Mean nearest-neighbour distance and maximum zone-centre phonon frequency without LO shift of crystals that contain bismuth

The table lists mean nearest-neighbour distance and maximum zone-centre phonon frequency without LO shift for 7 crystals that contain bismuth, calculated with PBE in SIESTA. The mean atomic mass depends only on the formula of a crystal and is therefore not part of the calculated results.

```json
[
  {"crystal": "TaPb2BiO6", "structure": "P4/mmm", "mean nearest-neighbour distance (Å)": 2.2463, "mean atomic mass (u)": 90.0, "max. phonon at Γ, no LO shift (cm⁻¹)": 718.2},
  {"crystal": "GaBiN2", "structure": "R-3m", "mean nearest-neighbour distance (Å)": 2.3240, "mean atomic mass (u)": 76.7, "max. phonon at Γ, no LO shift (cm⁻¹)": 457.1},
  {"crystal": "CuAgSnBi", "structure": "Pmm2", "mean nearest-neighbour distance (Å)": 2.7250, "mean atomic mass (u)": 124.8, "max. phonon at Γ, no LO shift (cm⁻¹)": 211.3},
  {"crystal": "CuPdSnBi", "structure": "Pmm2", "mean nearest-neighbour distance (Å)": 2.7283, "mean atomic mass (u)": 124.4, "max. phonon at Γ, no LO shift (cm⁻¹)": 211.7},
  {"crystal": "AlIn2Bi3", "structure": "P3m1", "mean nearest-neighbour distance (Å)": 2.8810, "mean atomic mass (u)": 147.3, "max. phonon at Γ, no LO shift (cm⁻¹)": 265.6},
  {"crystal": "InBi", "structure": "zinc blende", "mean nearest-neighbour distance (Å)": 2.9766, "mean atomic mass (u)": 161.9, "max. phonon at Γ, no LO shift (cm⁻¹)": 139.8},
  {"crystal": "Ba3LaBi2", "structure": "Immm", "mean nearest-neighbour distance (Å)": 3.6078, "mean atomic mass (u)": 161.5, "max. phonon at Γ, no LO shift (cm⁻¹)": 97.7}
]
```

In maximum zone-centre phonon frequency without LO shift, the table spans from Ba3LaBi2, at 97.7 cm⁻¹, up to TaPb2BiO6, at 718.2 cm⁻¹. As a rule, though not without exceptions, the mean nearest-neighbour distance is smaller for crystals whose maximum zone-centre phonon frequency without LO shift is higher. The tendency does not hold for AlIn2Bi3 and CuAgSnBi. Although the maximum zone-centre phonon frequency without LO shift of AlIn2Bi3 is higher (265.6 cm⁻¹ compared with 211.3 cm⁻¹), its mean nearest-neighbour distance of 2.8810 Å is larger than the 2.7250 Å of CuAgSnBi.